We ran PET-MAD-S 1.6 calculations in UPET 0.3.1 for 16 crystals of space group C2/m. The table shows the resulting formation energy, bulk modulus and shear modulus.

\begin{tabular}{lrrr}
\hline
crystal & formation energy (eV/atom) & bulk modulus (GPa) & shear modulus (GPa) \\
\hline
HfW3N4 & -0.6290 & 308 & 191 \\
Sc3AlGa2N6 & -1.3816 & 212 & 132 \\
Ta6AlSiB4 & -0.5518 & 188 & 123 \\
Y6ScInN8 & -1.7624 & 156 & 110 \\
ZrTaNbN3 & -1.3725 & 238 & 90 \\
HfNbGa6 & -0.3761 & 101 & 76 \\
Al6CuRu2 & -0.5087 & 142 & 72 \\
Si3Ge & 0.0021 & 83 & 52 \\
Hf4CdPd & -0.2677 & 111 & 46 \\
Sc4Te3Se & -1.4383 & 69 & 34 \\
Ge6TeSe5 & -0.1205 & 41 & 31 \\
Cu5AuSn6 & -0.0043 & 84 & 28 \\
SiSn3Se8 & -0.2149 & 46 & 20 \\
Cu3SbTe4 & 0.0090 & 50 & 19 \\
Ti2Ag5F13 & -2.4321 & 62 & 16 \\
K4AgAuAs2 & -0.5753 & 24 & 11 \\
\hline
\end{tabular}

A higher bulk modulus tends to go with a higher shear modulus. Not all crystals follow this. Ti2Ag5F13 has a higher bulk modulus than Ge6TeSe5, 62 GPa against 41 GPa. Its shear modulus, 16 GPa, is still lower than the 31 GPa of Ge6TeSe5. The same holds for ZrTaNbN3 and Ta6AlSiB4. ZrTaNbN3 has a higher bulk modulus than Ta6AlSiB4 (238 GPa and 188 GPa). Its shear modulus, however, is lower (90 GPa and 123 GPa). Crystals that contain nitrogen (4 of them) average 228 GPa in bulk modulus, the rest 83 GPa.